We report the volumes per atom of 14 crystals that contain niobium, calculated at the PET-OMAD-S level with UPET 0.3.1. The mean atomic mass is not a calculated result but follows from the formula.

| crystal | structure | mean atomic mass (u) | volume per atom (Å³) |
|---|---|---|---|
| NbMoAs2 | Pmm2 | 84.7 | 16.39 |
| Nb5As4 | I4/m | 84.9 | 18.39 |
| NbAu3Se2S2 | Cmm2 | 113.2 | 26.30 |
| LuNbO4 | I4_1/amd | 55.3 | 14.11 |
| Sr2NbInO6 | Fm-3m | 47.9 | 13.57 |
| Nb2TeC | Imm2 | 81.4 | 16.26 |
| NbH2 | fluorite | 31.6 | 7.68 |
| Ta4Nb2N3 | C2/m | 105.7 | 13.14 |
| Nb8As7P | P1 | 81.2 | 17.00 |
| ZrHfTi2NbN5 | Imm2 | 52.8 | 10.51 |
| TaNb3P4 | Pmm2 | 72.9 | 15.54 |
| HfNbN2 | P4/mmm | 74.9 | 10.92 |
| SrTiNbSnO6 | F-43m | 44.3 | 12.43 |
| TaNbPb2S4 | P-6m2 | 102.1 | 21.30 |

Where the mean atomic mass is higher, the volume per atom is usually larger too. Compared with Nb8As7P, Ta4Nb2N3 has a higher mean atomic mass (105.7 u versus 81.2 u) and yet a smaller volume per atom (13.14 Å³ versus 17.00 Å³). Among the 3 crystals that contain nitrogen, the mean volume per atom is 11.52 Å³. For all others it is 16.27 Å³.